## Table of shear modulus and longitudinal speed of sound for crystals that contain zirconium

Below, 10 crystals that contain zirconium are listed together with their shear modulus and longitudinal speed of sound. All values were obtained from calculations with PBEsol in GPAW.

```
crystal,structure,shear modulus (GPa),longitudinal speed of sound (km/s)
ZrS,rock salt,63.26,6.27
Zr2N2O,I4/mmm,39.27,6.94
ZrGaCo2,Heusler,77.82,5.80
ZrWN,P3m1,125.41,5.96
Sr2ZrHfO6,P4/mmm,99.61,6.86
Cs2ZrI6,Fm-3m,6.02,2.00
ZrIr3,Cu3Au type,168.03,5.35
ZrSiN2O,Cc,47.46,7.39
ZrHfSiB,P4/mmm,72.00,5.57
ZrTiSi2,Pmmm,50.90,6.27
```

Within this set, the longitudinal speed of sound gives no clear indication of the shear modulus. The highest longitudinal speed of sound in the table is found for ZrSiN2O (7.39 km/s), the lowest for Cs2ZrI6 (2.00 km/s).